**Mean nearest-neighbour distance, formation energy and density for a set of crystals that contain aluminium**

Listed below are 11 crystals that contain aluminium with their mean nearest-neighbour distance, formation energy and density. The values were calculated in SIESTA 5.4.2 at the vdW-DF-cx level. The mean atomic mass was obtained from the formula of each crystal, not from the calculations.

```
crystal        structure  mean nearest-neighbour distance (Å)  mean atomic mass (u)  formation energy (eV/atom)  density (g/cm³)
LiAlF4             P-43m                                 1.75                  18.3                       -3.30              2.5
LiAlGe      half-Heusler                                 2.61                  35.5                       -0.31              3.2
AlGaB2N4            Amm2                                 1.70                  21.8                       -1.10              4.3
Sc2AlGaN4         P4/mmm                                 2.14                  30.3                       -1.57              4.9
ScAl2InO6             R3                                 1.94                  31.0                       -2.94              4.9
AlInSbN               Cm                                 2.19                  69.4                       -0.28              5.7
ScAlBi2O6         P4/mmm                                 2.07                  58.6                       -2.39              8.2
LiHfAlPd           F-43m                                 2.73                  79.7                       -0.57              8.5
AlFeBi2O6           C2/m                                 2.00                  59.7                       -1.77              9.0
Hf3Al2W3C4          P3m1                                 2.28                  99.1                       -0.53             12.3
AlAu2             I4/mmm                                 2.74                 140.3                       -0.35             14.1
```

The density ranged from 2.5 g/cm³ for LiAlF4 to 14.1 g/cm³ for AlAu2. Crystals with a higher mean atomic mass mostly had a higher density as well. The tendency did not hold for LiAlGe and Sc2AlGaN4. LiAlGe had a mean atomic mass of 35.5 u and a density of 3.2 g/cm³, while Sc2AlGaN4 had 30.3 u and 4.9 g/cm³, so the higher mean atomic mass came with the lower density. LiAlGe was less dense than Sc2AlGaN4 despite its heavier atoms. Its volume per atom of 18.27 Å³, against 10.36 Å³ for Sc2AlGaN4, accounted for this.